Net spin moment per atom and density of states near the Fermi level for a set of crystals of space group P3m1 that contain oxygen

For 13 crystals of space group P3m1 that contain oxygen, the net spin moment per atom and density of states near the Fermi level were calculated with PBE, using VASP 6.6.1, and the results are collected in the following table.

| crystal | net moment per atom (μB) | DOS within 0.2 eV of the Fermi level (states/eV per atom) |
|---|---|---|
| ZnCd2CuO4 | 0.08 | 0.46 |
| YTiO3 | 0.20 | 0.39 |
| BeNiO2 | 0.50 | 0.21 |
| Zn3CuO4 | 0.05 | 0.42 |
| MgCd2CuO4 | 0.08 | 0.46 |
| MgCuO2 | 0.17 | 0.60 |
| MnZn2CdO4 | 0.60 | 0.10 |
| CdCu3O4 | 0.16 | 0.99 |
| FeCuSO | 1.09 | 0.66 |
| CdCu2O3 | 0.20 | 0.85 |
| FeCuTeO | 1.01 | 0.77 |
| FeCuSeO | 1.08 | 0.66 |
| LaTiO3 | 0.20 | 0.47 |

Of the crystals listed, CdCu3O4 has the highest density of states near the Fermi level (0.99 states/eV per atom), while MnZn2CdO4 has the lowest density of states near the Fermi level (0.10 states/eV per atom). When the net spin moment per atom is compared with the density of states near the Fermi level, no consistent pattern is found for these crystals. The table may be divided into the 9 crystals that contain copper and the others. The mean density of states near the Fermi level is 0.65 states/eV per atom in the first group and 0.29 states/eV per atom in the second.